**Computed density, volume per atom and formation energy of selected crystals of space group C2/m that contain silver**

Listed below are the density, volume per atom and formation energy of 9 crystals of space group C2/m that contain silver. All values were obtained from PBE calculations in SIESTA 5.4.2.

| crystal | density (g/cm³) | volume per atom (Å³) | formation energy (eV/atom) |
|---|---|---|---|
| Cs2CuAgO2 | 4.50 | 28.8 | -0.95 |
| LiAg3Br4 | 5.55 | 24.3 | -0.76 |
| LiAg3I4 | 5.93 | 29.3 | -0.62 |
| CsYAg8 | 6.68 | 27.0 | 0.04 |
| KYAg8 | 7.17 | 23.0 | 0.00 |
| RbYAg8 | 7.32 | 23.5 | 0.02 |
| Li2Ag5 | 7.75 | 16.9 | -0.11 |
| Hf4ZnAl6Ag | 8.33 | 17.4 | -0.40 |
| NiCuAg2Au4Sn4 | 11.13 | 19.9 | -0.03 |

Crystals with a larger volume per atom tend to have a lower density, although not without exception. One deviation concerns NiCuAg2Au4Sn4 and Li2Ag5: with 19.9 Å³ against 16.9 Å³, NiCuAg2Au4Sn4 has the larger volume per atom, yet its density, 11.13 g/cm³, is higher than the 7.75 g/cm³ of Li2Ag5. NiCuAg2Au4Sn4 is the denser of the two although its volume per atom is larger, because its mean atomic mass is higher (133.39 u against 79.03 u for Li2Ag5). Of the crystals in the table, LiAg3I4 has the largest volume per atom (29.3 Å³) and Li2Ag5 the smallest volume per atom (16.9 Å³). PBE usually gives volumes slightly larger than measured, and therefore densities slightly too low.